## Results for crystals that contain arsenic: bulk modulus, Poisson's ratio and refractive index

For 6 crystals that contain arsenic, the bulk modulus, Poisson's ratio and refractive index were calculated with PBEsol in VASP. The values are collected in the following table.

| crystal | bulk modulus (GPa) | Poisson's ratio | long-wavelength refractive index |
|---|---|---|---|
| Al2AsP (Pmn2_1) | 79.35 | 0.28 | 2.998 |
| Al3GaAs2P2 (Pm) | 78.37 | 0.26 | 3.103 |
| Al2GaAs2P (P3m1) | 76.04 | 0.26 | 3.208 |
| AlGa2AsP2 (Cm) | 80.33 | 0.25 | 3.239 |
| Ca6As2PI3 (C2/m) | 34.78 | 0.24 | 2.544 |
| MgAs2O6 (C2/m) | 52.70 | 0.22 | 1.879 |

The bulk modulus and the refractive index tend to rise together: where the bulk modulus is higher, the refractive index is mostly higher too. The comparison of Al2AsP with Al2GaAs2P departs from the trend: the bulk modulus is 79.35 GPa for Al2AsP and 76.04 GPa for Al2GaAs2P, but the refractive index is 2.998 and 3.208, so Al2AsP has the lower value. With 3.239, the refractive index of AlGa2AsP2 is the highest in the table. That of MgAs2O6, 1.879, is the lowest.